Table of formation energy and lattice parameter a for crystals of space group P1 that contain bromine

This log entry collects the formation energy and lattice parameter a of 6 crystals of space group P1 that contain bromine, calculated at the PBE level in VASP.

| crystal | formation energy (eV/atom) | a (Å) |
|---|---|---|
| Hf4As2BrClO4 | -2.18 | 5.731 |
| Pd4AsP3Br4 | -0.19 | 5.813 |
| Pd4As3PBr4 | -0.19 | 5.907 |
| Pd4BiAs2PBr4 | -0.21 | 6.015 |
| ScAlBr5Cl | -1.44 | 6.535 |
| Pb4AsTe2Br | -0.42 | 7.895 |

Of all entries, Pb4AsTe2Br comes out with the largest lattice parameter a (7.895 Å) and Hf4As2BrClO4 with the smallest lattice parameter a (5.731 Å). Plotted against each other, formation energy and lattice parameter a scatter without a clear trend in this set. Averaged over the 3 crystals that contain palladium, the lattice parameter a is 5.912 Å. The remaining crystals average 6.720 Å.

These calculations do not show whether all of these crystals can be made. Some exist only on paper.